For 12 crystals of space group P6_3/mmc, the table shows the band gap and Poisson's ratio. These were obtained from LDA calculations in GPAW 26.7.0.

```
crystal,band gap (eV),Poisson's ratio
TaBeSi,0.000,0.23
NaAuSe,0.000,0.38
BP,0.000,0.23
SrAgAs,0.000,0.25
TiBeSi,0.000,0.20
BaLiBi,0.366,0.20
Li3As,0.489,0.17
BaLiAs,0.692,0.21
WS2,0.824,0.19
WSe2,0.840,0.19
KNbO2,1.241,0.24
NaF,5.542,0.37
```

The data give no clear trend between the band gap and the Poisson's ratio. Among the crystals, 3 contain lithium. Their mean Poisson's ratio is 0.19, against 0.25 for the rest.